This table lists the band gap and effective electron mass of 10 crystals of three elements, calculated with SCAN in VASP. For the structures, we relied on a prior relaxation with r2SCAN+rVV10. The mean atomic mass column comes straight from the chemical formula, not from the calculations.

```
crystal,structure,band gap (eV),mean atomic mass (u),electron mass (mₑ)
GaBN2,P-6m2,1.587,27.14,0.60
SrPb3O4,I4mm,2.092,96.65,0.43
WMoSe4,P-6m2,1.067,99.28,0.55
Ge4TeSe3,Pm,0.698,81.88,0.29
WMoTe4,P-6m2,0.888,131.70,0.48
AlSnTe3,P-31m,0.677,105.70,0.10
PtSnS4,P2/m,1.317,73.67,0.54
WMoS4,P-6m2,1.016,68.01,0.64
Sr3PbO4,I4mm,2.520,66.76,0.68
Ge2TeSe,Pmn2_1,0.455,87.96,0.32
```

Sr3PbO4 comes out on top for band gap with 2.520 eV, while Ge2TeSe sits at the bottom with 0.455 eV. On the whole, a larger effective electron mass goes along with a larger band gap in this table. WMoS4 and SrPb3O4 go against the trend. With 0.64 mₑ against 0.43 mₑ, WMoS4 has the larger effective electron mass, yet its band gap of 1.016 eV is smaller than the 2.092 eV of SrPb3O4. Here the band gap doesn't follow a steady trend as one element moves down its group: WMoS4 1.016 eV, WMoSe4 1.067 eV, WMoTe4 0.888 eV.